# Comparing crystals that contain molybdenum by volume per atom and effective electron mass

This page gives calculated volume per atom and effective electron mass for 8 crystals that contain molybdenum. The calculations were done in Quantum ESPRESSO 7.5 at the PBE level. The mean atomic mass in the table comes straight from the formula, not from the calculations. PBE usually gives volumes slightly larger than measured ones, so the densities come out slightly too low.

| crystal | volume per atom (Å³) | electron mass (mₑ) | mean atomic mass (u) |
|---|---|---|---|
| KIn2MoF6 (Fm-3m) | 19.35 | 0.52 | 48 |
| K3MoF6 (Fm-3m) | 18.99 | 0.58 | 33 |
| RbSrLaMoO6 (F-43m) | 16.01 | 0.74 | 50 |
| CaMoO4 (I4_1/amd) | 15.37 | 1.23 | 33 |
| AgMo2BiO8 (I-4) | 13.91 | 1.56 | 53 |
| Li2HfMoO6 (C2) | 12.67 | 4.19 | 38 |
| AlAgMo2O8 (P2) | 11.44 | 3.56 | 38 |
| Li2CuMo2O8 (P-1) | 11.29 | 1.45 | 31 |

KIn2MoF6 comes out with the largest volume per atom, at 19.35 Å³, while Li2CuMo2O8 has the smallest volume per atom, at 11.29 Å³. On the whole, the effective electron mass and the volume per atom move in opposite directions: a larger effective electron mass tends to come with a smaller volume per atom. The trend breaks for Li2HfMoO6 and Li2CuMo2O8. Li2HfMoO6 has an effective electron mass of 4.19 mₑ and Li2CuMo2O8 one of 1.45 mₑ, yet the volume per atom is 12.67 Å³ for Li2HfMoO6 and 11.29 Å³ for Li2CuMo2O8, so larger for Li2HfMoO6.